### Calculated distance to the site's neighbours, change in volume per atom and substitution energy for point defects in crystals that contain indium

This table contains 15 point defects in crystals that contain indium with their distance to the site's neighbours, change in volume per atom and substitution energy, calculated with PBEsol in the unnamed code.

| crystal | crystal structure | defect | mean distance to neighbours (Å) | change in volume (%) | substitution energy (eV) |
|---|---|---|---|---|---|
| YScAlInO6 | R3 | Zn-doped, cell of 40 atoms | 2.0562 | 1.5 | 6.00 |
| In2O3 | R-3c | Pd-doped, cell of 30 atoms | 2.1111 | −0.8 | 3.93 |
| Sc3Ga2InN6 | Cm | C-doped, cell of 24 atoms | 2.2281 | 1.0 | 3.89 |
| ScInSi2O7 | C2 | Zn-doped, cell of 44 atoms | 2.1428 | −0.7 | 2.79 |
| MgInAg2F7 | Imma | Cd-doped, cell of 44 atoms | 2.2384 | −0.8 | 2.18 |
| InGaZnO4 | R3m | Ge-doped, cell of 28 atoms | 1.8805 | 1.2 | 1.55 |
| Ga3InAs4 | R3m | Si-doped, cell of 48 atoms | 2.4020 | −0.3 | 1.25 |
| AlGaIn2SbAs3 | Pm | Zn-doped, cell of 32 atoms | 2.4779 | −0.7 | 0.49 |
| In4Sn3Pb | I-42m | Al-doped, cell of 32 atoms | 2.9588 | −1.3 | 0.36 |
| Ga2In6As7P | Pm | Mg-doped, cell of 32 atoms | 2.5781 | 0.8 | 0.23 |
| In3P2N | P3m1 | Si-doped, cell of 24 atoms | 2.5633 | 4.1 | 0.21 |
| In7Te10 | R32 | I-doped, cell of 34 atoms | 2.8774 | 0.1 | −0.07 |
| Zr3AlIn2 | P4/mmm | Sn-doped, cell of 24 atoms | 3.0240 | 1.0 | −0.16 |
| InAs | rock salt | Te-doped, cell of 32 atoms | 2.9600 | 1.6 | −0.42 |
| Ga2InN3 | Cm | Al-doped, cell of 24 atoms | 1.9270 | −3.2 | −2.91 |

Across the listed crystals, distance to the site's neighbours and change in volume per atom vary without a clear connection.

Neutral defects only. Atoms added or removed are exchanged with the pure elements.